Computed mean nearest-neighbour distance, electron affinity and band gap for films that contain sodium

We calculated the mean nearest-neighbour distance, electron affinity and band gap of 9 films that contain sodium with r2SCAN, using VASP. The results are given in the table.

```
crystal	crystal structure	film	mean nearest-neighbour distance (Å)	electron affinity (eV)	band gap (eV)
RbNaF2(110)	P4/mmm	13.2 Å	2.47	0.51	5.347
NaCNO(11-20)	R3m	8.6 Å	1.49	1.26	5.114
Na2TeO3(100)	Pma2	5.3 Å	2.08	0.94	3.127
Na3PN2O6(010)	Imm2	5.2 Å	1.60	2.45	2.930
NaLaO2(11-20)	R-3m	5.4 Å	2.32	1.19	2.280
NaSbO2(001)	C2/c	8.7 Å	2.04	2.57	2.210
NaYbS2(11-20)	R-3m	5.8 Å	2.64	2.61	2.186
Na2CuF4(010)	P2_1/c	13.8 Å	2.00	3.82	1.646
NaSbO3(100)	Pnma	8.2 Å	2.00	4.95	1.508
```

Of all entries, RbNaF2(110) has the largest band gap (5.347 eV). NaSbO3(100) has the smallest (1.508 eV). In general, a larger electron affinity goes with a smaller band gap, with some exceptions. An exception is NaCNO(11-20). Its electron affinity is larger than that of Na2TeO3(100) (1.26 eV against 0.94 eV), but its band gap is larger: 5.114 eV against 3.127 eV.